# Calculated densities of states near the Fermi level of crystals that contain silicon

Using SIESTA, PBE calculations were carried out for 12 crystals that contain silicon. The table holds their calculated densities of states near the Fermi level. The geometries came from an earlier relaxation with PBEsol. The mean atomic masses were derived from the formulas alone.

| crystal | structure | mean atomic mass (u) | DOS within 0.2 eV of the Fermi level (states/eV per atom) |
|---|---|---|---|
| LuOs2Si2 | I4/mmm | 122.3 | 0.577 |
| NiPtSiGe | Pmc2_1 | 88.6 | 0.255 |
| CdPdSi | Fmmm | 82.3 | 0.335 |
| MnSi2 | I4/mcm | 37.0 | 0.603 |
| ZrNiSi2 | Pmn2_1 | 51.5 | 0.282 |
| Ni2SiGe | P2_1/m | 54.5 | 0.265 |
| VMnSi2 | P2_1 | 40.5 | 0.753 |
| SiC | NiAs type | 20.0 | 0.107 |
| La3Si7 | Cmmm | 61.3 | 0.507 |
| LiSi2 | I4/mcm | 21.0 | 0.324 |
| Pt2SiGe | Pmc2_1 | 122.7 | 0.231 |
| PdSiGe | P4/nmm | 69.0 | 0.455 |

Sorting by the mean atomic mass did not bring the density of states near the Fermi level into any clear order here. The density of states near the Fermi level was highest for VMnSi2, with 0.753 states/eV per atom, and lowest for SiC, with 0.107 states/eV per atom.